Crystals that contain copper and their net spin moment per atom, density, formation energy and volume per atom

Calculations with SIESTA 5.4.2 at the LDA level have now been completed for 18 crystals that contain copper, and the table gives their net spin moment per atom, density, formation energy and volume per atom.

| crystal | structure | net moment per atom (μB) | density (g/cm³) | formation energy (eV/atom) | volume per atom (Å³) |
|---|---|---|---|---|---|
| Co5Ni2Cu | P3m1 | 1.091 | 9.76 | 0.02 | 10.1 |
| Co5Cu | C2/m | 1.240 | 9.77 | 0.07 | 10.1 |
| CoNiCu2 | P3m1 | 0.486 | 9.76 | 0.05 | 10.4 |
| Co4NiCu2Ir | P2/m | 0.818 | 11.74 | 0.16 | 10.9 |
| Cr2CuAgO4 | C2/m | 0.750 | 6.49 | -1.58 | 10.9 |
| Al2Co5Cu | P3m1 | 0.699 | 7.85 | -0.08 | 10.9 |
| Co5CuPt2 | P3m1 | 1.067 | 13.32 | 0.08 | 11.7 |
| Mn2AlCu | Pmmm | 1.099 | 7.11 | 0.08 | 11.7 |
| Ni2CuAg | F-43m | 0.061 | 10.20 | 0.26 | 11.8 |
| AlCoCuIr | P3m1 | 0.150 | 11.66 | -0.09 | 12.2 |
| InCuSnO4 | Imma | 0.000 | 6.88 | -1.45 | 12.4 |
| CoCu2Sn | Heusler | 0.124 | 9.76 | 0.22 | 13.0 |
| Co2CuAg3 | P2/m | 0.546 | 10.38 | 0.41 | 13.5 |
| InCoCuPd | F-43m | 0.204 | 10.53 | 0.04 | 13.6 |
| InCoCuAu | F-43m | 0.139 | 12.65 | 0.09 | 14.2 |
| HfCu | CsCl type | 0.000 | 12.87 | -0.12 | 15.6 |
| Cr2CuAgSe4 | Cm | 0.750 | 6.48 | -0.20 | 19.0 |
| Cs2CuCl4 | I4/mmm | 0.000 | 4.10 | -1.69 | 27.3 |

With some exceptions, the crystals whose volume per atom is larger show a smaller net spin moment per atom. Against this trend, Cr2CuAgSe4 has a larger volume per atom than Ni2CuAg (19.0 Å³ and 11.8 Å³), but its net spin moment per atom of 0.750 μB is larger than the 0.061 μB of Ni2CuAg.

Another exception concerns Co5CuPt2 and CoNiCu2. With 11.7 Å³ against 10.4 Å³, Co5CuPt2 has the larger volume per atom of the two, but its net spin moment per atom (1.067 μB) is larger than that of CoNiCu2 (0.486 μB). With almost equal volumes per atom, 11.7 Å³ for Mn2AlCu and 11.8 Å³ for Ni2CuAg, the two still differ in net spin moment per atom: 1.099 μB against 0.061 μB. The 3 crystals that contain indium have a mean net spin moment per atom of 0.114 μB, and the others one of 0.592 μB.

Volumes from LDA are usually slightly smaller than measured ones, which makes the densities slightly too high.